The table lists the density of states near the Fermi level and Fermi velocity of 6 crystals of three elements, calculated with PBE+rVV10L in VASP. Structural relaxation had been done earlier with LDA, and those structures were used as input.

| crystal | structure | DOS within 0.2 eV of the Fermi level (states/eV per atom) | mean Fermi velocity (×10⁵ m/s) |
|---|---|---|---|
| La2ScHf | Pmm2 | 1.6 | 1.979 |
| LiFeS2 | P-3m1 | 0.8 | 1.327 |
| La2ScV | Pmm2 | 1.2 | 2.293 |
| La2ScTa | Pmm2 | 1.2 | 2.523 |
| La2ScTi | Pmm2 | 1.5 | 1.698 |
| NbNiSi | half-Heusler | 0.9 | 3.234 |

Comparing Fermi velocity with density of states near the Fermi level for these crystals gave no clear tendency in either direction. The highest Fermi velocity was found for NbNiSi, at 3.234 ×10⁵ m/s. The lowest Fermi velocity belonged to LiFeS2, at 1.327 ×10⁵ m/s.